The table below lists the mean nearest-neighbour distance and band gap of 11 crystals that contain oxygen, all calculated with r2SCAN in VASP 6.6.1.

| crystal | structure | mean nearest-neighbour distance (Å) | band gap (eV) |
|---|---|---|---|
| CuO | P6_3/mmc | 1.8361 | 0.0 |
| NaMoO3 | cubic perovskite | 2.0946 | 0.0 |
| Ba3CaRu2O9 | P-3m1 | 2.1471 | 0.0 |
| Zn4CdO5 | I-4m2 | 2.0005 | 0.7 |
| Mg2Zn3CdO6 | Pmmm | 2.1156 | 1.6 |
| CaAu2O4 | I4_1/a | 2.0770 | 2.0 |
| GeO | Cmce | 1.9296 | 2.3 |
| TiSiN2O | P2_1 | 1.7096 | 2.8 |
| YAuO2 | P6_3/mmc | 2.0871 | 3.1 |
| Y2GaInO6 | R3 | 2.0796 | 3.5 |
| LuGaO3 | Pnma | 2.0221 | 4.6 |

Within this table, knowing the band gap doesn't help much in guessing the mean nearest-neighbour distance.